Volume per atom and density of crystals of two elements

The following table gives calculated volume per atom and density for 15 crystals of two elements. The calculations used r2SCAN+D4 and were carried out with the unnamed code. The mean atomic mass is determined by the formula and is therefore independent of the method used.

| crystal | mean atomic mass (u) | volume per atom (Å³) | density (g/cm³) |
|---|---|---|---|
| Be2C (antifluorite) | 10.01 | 6.7 | 2.49 |
| LiF (rock salt) | 12.97 | 7.9 | 2.73 |
| BN (Fmm2) | 12.41 | 9.0 | 2.29 |
| LiF (wurtzite) | 12.97 | 9.8 | 2.20 |
| ZrB2 (P6/mmm) | 37.61 | 10.2 | 6.12 |
| NiGe (Pnma) | 65.66 | 13.2 | 8.28 |
| TiSi (Cmmm) | 37.98 | 14.2 | 4.43 |
| ScAl3 (Cu3Au type) | 31.48 | 16.9 | 3.10 |
| SnO (P4/nmm) | 67.35 | 17.4 | 6.44 |
| Zr3S2 (R32) | 67.56 | 20.1 | 5.58 |
| SrO (P6_3/mmc) | 51.81 | 20.2 | 4.26 |
| PtSe2 (CdI2 type) | 117.67 | 21.2 | 9.20 |
| CuI (zinc blende) | 95.22 | 26.9 | 5.88 |
| ZrCl4 (P2/c) | 46.60 | 28.3 | 2.74 |
| PbSe (Cmcm) | 143.09 | 28.8 | 8.24 |

Values of the volume per atom lie between 6.7 Å³, for Be2C, and 28.8 Å³, for PbSe. As a tendency, the mean atomic mass is higher for crystals whose volume per atom is larger. The tendency does not hold for ZrCl4 and Zr3S2. Although the volume per atom of ZrCl4 is larger (28.3 Å³ compared with 20.1 Å³), its mean atomic mass, 46.60 u, is lower than that of Zr3S2, 67.56 u. ScAl3 and NiGe also do not follow the tendency. The volume per atom of ScAl3 is 16.9 Å³ and that of NiGe is 13.2 Å³, so ScAl3 has the larger volume per atom. Its mean atomic mass, however, is 31.48 u, which is lower than the 65.66 u of NiGe. Although their volume per atom is almost equal, 28.3 Å³ for ZrCl4 and 28.8 Å³ for PbSe, the mean atomic mass differs markedly: 46.60 u against 143.09 u.